# Change in volume per atom, maximum gap near the Fermi level and distance to the site's neighbours of point defects in crystals that contain oxygen

Listed are 6 point defects in crystals that contain oxygen and their change in volume per atom, maximum gap near the Fermi level and distance to the site's neighbours. The calculations used PBEsol and were carried out in GPAW.

```
crystal	crystal structure	defect	change in volume (%)	max. gap near the Fermi level (eV)	mean distance to neighbours (Å)
Ta2O5	Pbam	Mo-doped, cell of 28 atoms	-1.2	2.20	1.89
GeSnO4	P-42_1m	Ta-doped, cell of 24 atoms	1.1	1.28	2.01
BaTiO3	P4mm	25% Mg	1.6	2.44	2.10
SnSiO4	Cmmm	Bi-doped, +1% biaxial strain in the (001) plane, cell of 24 atoms	2.1	0.93	2.16
ZrHfO4	P2_1/m	6.25% F	0.1	3.63	2.21
SiGeN2O	Cm	25% S	16.2	1.83	2.29
```

The distance to the site's neighbours mostly follows the change in volume per atom. A larger change in volume per atom usually comes with a larger distance to the site's neighbours. Not every crystal fits. BaTiO3 with 25% Mg has the larger change in volume per atom (1.6 %, against 0.1 % for ZrHfO4 with 6.25% F) but the smaller distance to the site's neighbours (2.10 Å, against 2.21 Å). The change in volume per atom is largest for SiGeN2O with 25% S, at 16.2 %, and smallest for Mo-doped Ta2O5, at -1.2 %.